**Calculated density of states near the Fermi level, Young's modulus and formation energy of crystals that contain gallium**

Using GPAW, we computed the density of states near the Fermi level, Young's modulus and formation energy of 9 crystals that contain gallium at the PBEsol level. The results are listed in the table.

```
crystal                DOS within 0.2 eV of the Fermi level (states/eV per atom)  Young's modulus (GPa)  formation energy (eV/atom)
Ga4Sb3As (P-43m)                                                           0.021                  81.58                       −0.16
Ga2SbAs (P3m1)                                                             0.031                  84.06                       −0.18
Na2GaIn (F-43m)                                                            0.213                  35.69                       −0.10
Ga3InC3 (P-6m2)                                                            0.266                  85.10                        0.72
AlGaAu (P4mm)                                                              0.275                  78.85                       −0.20
AlGaNi2 (Heusler)                                                          0.424                 167.88                       −0.55
Lu2MgGa (Heusler)                                                          0.587                  87.06                       −0.30
AlGaCo (half-Heusler)                                                      0.647                 128.33                       −0.23
GaFe (CsCl type)                                                           1.153                 230.03                       −0.12
```

A higher density of states near the Fermi level is, for most of the crystals, accompanied by a higher Young's modulus. This trend is not without exceptions. Na2GaIn has a higher density of states near the Fermi level than Ga4Sb3As (0.213 states/eV per atom against 0.021 states/eV per atom), yet its Young's modulus is lower (35.69 GPa against 81.58 GPa).

A further exception concerns AlGaAu and Ga2SbAs: AlGaAu has the higher density of states near the Fermi level (0.275 states/eV per atom against 0.031 states/eV per atom), yet its Young's modulus of 78.85 GPa is lower than the 84.06 GPa found for Ga2SbAs. The highest Young's modulus in the table belongs to GaFe (230.03 GPa) and the lowest Young's modulus to Na2GaIn (35.69 GPa).